This page collects calculated product of resistivity and mean free path, minimum optical phonon frequency and Drude plasma energy for 8 crystals that contain platinum. The calculations used PBE in Quantum ESPRESSO.

<table>
<tr><th>crystal</th><th>structure</th><th>resistivity × mean free path (×10⁻¹⁶ Ω m²)</th><th>min. optical phonon at Γ (cm⁻¹)</th><th>Drude plasma energy (eV)</th></tr>
<tr><td>NiPt</td><td>P4/mmm</td><td>4.8</td><td>172</td><td>7.05</td></tr>
<tr><td>Ga2Pt</td><td>antifluorite</td><td>8.3</td><td>153</td><td>7.93</td></tr>
<tr><td>CoPt</td><td>P4/mmm</td><td>6.4</td><td>151</td><td>6.83</td></tr>
<tr><td>PdPt</td><td>P4/mmm</td><td>4.3</td><td>142</td><td>7.36</td></tr>
<tr><td>Cu3Pt</td><td>Cu3Au type</td><td>9.0</td><td>134</td><td>6.48</td></tr>
<tr><td>ZnPt3</td><td>Cu3Au type</td><td>6.8</td><td>104</td><td>6.29</td></tr>
<tr><td>Al2PtRh</td><td>P4/mmm</td><td>9.8</td><td>96</td><td>6.27</td></tr>
<tr><td>InPt3</td><td>Cu3Au type</td><td>9.8</td><td>94</td><td>4.77</td></tr>
</table>

NiPt has the highest minimum optical phonon frequency here (172 cm⁻¹). InPt3 has the lowest (94 cm⁻¹). Crystals with a higher minimum optical phonon frequency mostly have a higher Drude plasma energy as well. The tendency does not hold for NiPt compared with Ga2Pt. NiPt has the higher minimum optical phonon frequency, 172 cm⁻¹ against 153 cm⁻¹. Its Drude plasma energy of 7.05 eV is still lower than the 7.93 eV of Ga2Pt.